## Elastic constant C33, density, elastic constant C44 and transverse speed of sound of crystals that contain molybdenum from calculation

The table lists the elastic constant C33, density, elastic constant C44 and transverse speed of sound of 12 crystals that contain molybdenum, calculated with SevenNet-l3i5 in SevenNet.

```
crystal,C33 (GPa),density (g/cm³),C44 (GPa),transverse speed of sound (km/s)
W2MoO9 (P-3m1),289.91,5.853,191,4.362
VMoN2 (P3m1),690.95,7.591,104,4.050
WMo2C3 (P-6m2),856.81,10.825,153,3.897
TiMo2B6 (R-3m),351.88,6.446,66,3.694
Ti3Al2Mo3C4 (P3m1),291.77,5.868,77,3.679
TiMoN (P3m1),472.54,7.250,75,3.482
Cr2WMoN4 (P3m1),749.45,9.762,47,3.114
Zr2MoN3 (P-3m1),315.56,7.638,104,3.011
Nb2AlCo7Mo3 (R3m),358.38,9.013,60,2.876
AlCo6Mo (P-6m2),373.21,8.641,70,2.732
VCo2MoSi2 (P-4m2),257.58,6.427,47,2.722
TiMo2SiC4 (P3m1),270.06,5.291,12,2.319
```

Where the elastic constant C44 is higher, the transverse speed of sound is usually higher too. The trend does not hold for Zr2MoN3 and TiMo2B6. Although the elastic constant C44 of Zr2MoN3 is higher (104 GPa compared with 66 GPa), its transverse speed of sound is lower, at 3.011 km/s against 3.694 km/s. Of the crystals in the table, W2MoO9 has the highest transverse speed of sound (4.362 km/s) and TiMo2SiC4 the lowest transverse speed of sound (2.319 km/s). The 3 crystals that contain cobalt have a mean transverse speed of sound of 2.777 km/s, compared with 3.512 km/s for the others.